Crystals of four elements and their calculated volume per atom and bulk modulus

In this exercise we examine 15 crystals of four elements. The table reports their volume per atom and bulk modulus, each calculated with SevenNet-l3i5 as implemented in SevenNet.

| crystal | structure | volume per atom (Å³) | bulk modulus (GPa) |
|---|---|---|---|
| Mg3AlGaO6 | R3m | 11.150 | 150 |
| Hf3SiGe2N8 | C2/m | 11.578 | 202 |
| ZrHf2NbN4 | I-4m2 | 11.662 | 272 |
| Al4Co3Ni2Ru3 | P2/m | 12.341 | 201 |
| Na2TaNbO6 | P4/mmm | 12.761 | 187 |
| AlGaIn2O4 | P-3m1 | 12.773 | 113 |
| Ba3HfSn2O9 | P4/mmm | 14.736 | 146 |
| Zr2HfPb3O9 | P3m1 | 15.078 | 116 |
| Ni3PtSi2Sn2 | Pm | 15.236 | 132 |
| ZrAlWC | P-3m1 | 15.453 | 105 |
| TaNbW5Mo | R3m | 16.523 | 271 |
| ScZrVMn | Pmmm | 17.509 | 107 |
| Mg2Se3C2O3 | C2 | 20.365 | 26 |
| Zn4TeSeS2 | P-4m2 | 23.311 | 59 |
| BaSrHgP2 | Cmc2_1 | 29.062 | 39 |

A larger volume per atom is generally accompanied by a lower bulk modulus in this table. One exception is TaNbW5Mo. Its volume per atom of 16.523 Å³ exceeds the 12.773 Å³ of AlGaIn2O4, while its bulk modulus, at 271 GPa, is higher than that of AlGaIn2O4, at 113 GPa.

For the 3 crystals that contain niobium, the mean bulk modulus amounts to 243 GPa, compared with 116 GPa for the remainder of the table. Among these crystals, ZrHf2NbN4 has the highest bulk modulus and Mg2Se3C2O3 the lowest.

Calculations such as these cannot tell us whether every crystal listed can actually be made, and some are known only on paper.